### Computed density and volume per atom, crystals that contain selenium

This table holds the density and volume per atom of 10 crystals that contain selenium, calculated with rVV10 in Quantum ESPRESSO.

\begin{tabular}{lrrr}
\hline
crystal & structure & density (g/cm³) & volume per atom (Å³) \\
\hline
Pt2TeSeS2 & P3m1 & 8.41 & 21.7 \\
Sc3GeSbSe7 & P3m1 & 4.81 & 25.4 \\
Bi2Se3 & R3m & 7.20 & 30.2 \\
PbSe & rock salt & 7.84 & 30.3 \\
Zn2SiGeSe6 & R3 & 5.08 & 23.0 \\
SiSe2 & CdI2 type & 4.62 & 22.3 \\
HfSe2 & P6\_3/mmc & 7.26 & 25.7 \\
HgSe & wurtzite & 7.46 & 31.1 \\
BeCdSe2 & P-4m2 & 5.00 & 23.2 \\
WSeS & P-3m1 & 8.15 & 20.0 \\
\hline
\end{tabular}

Of all entries, Pt2TeSeS2 comes out with the highest density (8.41 g/cm³). The lowest density is that of SiSe2, at 4.62 g/cm³. I see no clear relation between density and volume per atom in this table. I use density = mean atomic mass / volume per atom, with mass in u and volume in Å³, times 1.6605 for g/cm³.

These are calculated results only. They do not show whether all the crystals can be made, and some have never existed except on paper.